# Sulfur-doped crystals that contain selenium and their gap between filled and empty levels, change in volume per atom, substitution energy and distance to the site's neighbours

I ran PBEsol calculations in VASP for 10 sulfur-doped crystals that contain selenium. The table gives their gap between filled and empty levels, change in volume per atom, substitution energy and distance to the site's neighbours.

```
crystal       crystal structure                     defect  gap between filled and empty levels (eV)  change in volume (%)  substitution energy (eV)  mean distance to neighbours (Å)
In2CdSe4                  P-42m  S-doped, cell of 28 atoms                                       0.9                  -0.7                    -0.079                           2.5071
Ba2Bi2Se3O2                C2/m  S-doped, cell of 27 atoms                                       1.3                  -0.7                     0.008                           2.7904
Zn3Cd2Te2Se3                R3m  S-doped, cell of 30 atoms                                       0.0                  -0.9                    -0.042                           2.4110
ZrSe2                    Pca2_1  S-doped, cell of 24 atoms                                       0.5                  -1.1                    -0.393                           2.6839
ZnCd2Te2Se                 P3m1  S-doped, cell of 24 atoms                                       0.3                  -1.0                    -0.028                           2.5694
Cd4TeSe3                     Cm  S-doped, cell of 32 atoms                                       0.3                  -0.8                    -0.039                           2.5658
BeSe                zinc blende  S-doped, cell of 54 atoms                                       2.5                  -0.6                    -0.499                           2.1338
Ag2Se                P2_12_12_1  S-doped, cell of 24 atoms                                       0.0                  -1.2                     0.060                           2.5901
PbPSe3                   P2_1/c  S-doped, cell of 40 atoms                                       1.6                  -0.3                    -0.191                           2.0274
FeSe2                      Pnnm  S-doped, cell of 24 atoms                                       0.3                  -1.1                    -0.202                           2.3274
```

Crystals with a larger change in volume per atom mostly have a larger gap between filled and empty levels as well. It is a tendency, not a strict rule. Compare S-doped Zn3Cd2Te2Se3 with S-doped ZrSe2. S-doped Zn3Cd2Te2Se3 has the larger change in volume per atom of the two, -0.9 % against -1.1 %. Its gap between filled and empty levels is still smaller, 0.0 eV against 0.5 eV.

All defects here are neutral, and the energies assume atoms are exchanged with the pure elements.